Below are the outward shift of the neighbours and defect formation energy of 9 point defects in crystals that contain indium. All values come from calculations with LDA in Quantum ESPRESSO.

```json
[
  {"crystal": "AlGaIn2O6", "crystal structure": "P-6m2", "defect": "Ga-on-In antisite, cell of 30 atoms", "mean outward shift of neighbours (Å)": -0.13, "defect formation energy (eV)": -0.5},
  {"crystal": "MgGaInO4", "crystal structure": "R3m", "defect": "In-on-Ga antisite, cell of 28 atoms", "mean outward shift of neighbours (Å)": 0.12, "defect formation energy (eV)": 1.4},
  {"crystal": "InAg3", "crystal structure": "Cu3Au type", "defect": "Ag-on-In antisite, cell of 32 atoms", "mean outward shift of neighbours (Å)": -0.02, "defect formation energy (eV)": 0.2},
  {"crystal": "Sc2GaIn2N5", "crystal structure": "R3m", "defect": "N vacancy (site 2 of 5), cell of 29 atoms", "mean outward shift of neighbours (Å)": 0.03, "defect formation energy (eV)": 3.3},
  {"crystal": "InAs", "crystal structure": "zinc blende", "defect": "As-on-In antisite, cell of 32 atoms", "mean outward shift of neighbours (Å)": -0.02, "defect formation energy (eV)": 1.3},
  {"crystal": "GaIn3N4", "crystal structure": "P6_3mc", "defect": "In-on-Ga antisite, cell of 32 atoms", "mean outward shift of neighbours (Å)": 0.15, "defect formation energy (eV)": 1.3},
  {"crystal": "YSc3InN5", "crystal structure": "Cm", "defect": "Sc vacancy (site 3 of 3), cell of 29 atoms", "mean outward shift of neighbours (Å)": 0.18, "defect formation energy (eV)": 9.6},
  {"crystal": "ScAlInN3", "crystal structure": "P3m1", "defect": "In-on-Al antisite, cell of 24 atoms", "mean outward shift of neighbours (Å)": 0.10, "defect formation energy (eV)": 3.3},
  {"crystal": "YScInN3", "crystal structure": "P3m1", "defect": "Y vacancy, cell of 23 atoms", "mean outward shift of neighbours (Å)": 0.14, "defect formation energy (eV)": 8.9}
]
```

Crystals with a larger outward shift of the neighbours tend to have a higher defect formation energy as well, though not without exception. Not every pair follows the tendency. The In-on-Ga antisite in GaIn3N4 has the larger outward shift of the neighbours (0.15 Å, compared with 0.03 Å for the N vacancy in Sc2GaIn2N5), yet its defect formation energy is lower (1.3 eV, compared with 3.3 eV). Averaged over the 5 crystals that contain nitrogen, the outward shift of the neighbours comes to 0.12 Å, compared with −0.01 Å for the rest.